**Comparison of point defects in crystals that contain bismuth by density of states near the Fermi level and substitution energy**

Runs with PBE in VASP 6.6.1 give the density of states near the Fermi level and substitution energy of 13 point defects in crystals that contain bismuth shown below.

```
crystal       crystal structure                                                               defect  DOS within 0.4 eV of the Fermi level (states/eV per atom)  substitution energy (eV)
RuBiO3                      R3c                                           Mg-doped, cell of 30 atoms                                                      0.690                    -2.874
Ga4Bi3Sb                   I4mm                                            S-doped, cell of 32 atoms                                                      0.328                    -0.674
Au4PbBi                   I-4m2  Sn-doped, −0.8% biaxial strain in the (001) plane, cell of 24 atoms                                                      0.340                     0.070
GaPt6Bi                  P4/mmm                                           Zn-doped, cell of 32 atoms                                                      0.521                     0.126
AlAg6Bi                    Pmm2                                           Zn-doped, cell of 32 atoms                                                      0.273                     0.137
Sr4Sn2BiSbP4               I4mm                                           Ca-doped, cell of 24 atoms                                                      0.305                     0.142
Cu2SnBi                   P-6m2                                           As-doped, cell of 32 atoms                                                      0.394                     0.223
CuBiTeO                  P4/nmm                                           Ni-doped, cell of 32 atoms                                                      0.235                     0.261
PdBi                  NiAs type                                           As-doped, cell of 32 atoms                                                      0.512                     0.280
InBi                     P4/nmm                                           Zn-doped, cell of 32 atoms                                                      0.402                     0.451
NaBi                     P4/mmm                                           Ti-doped, cell of 32 atoms                                                      0.404                     0.776
Pt3Bi2S2                  I2_13                                            B-doped, cell of 28 atoms                                                      0.284                     1.864
La2Bi                    I4/mmm                                           Ta-doped, cell of 30 atoms                                                      1.146                     3.991
```

The highest substitution energy belongs to Ta-doped La2Bi (3.991 eV), the lowest to Mg-doped RuBiO3 (-2.874 eV). The table shows no consistent connection between density of states near the Fermi level and substitution energy.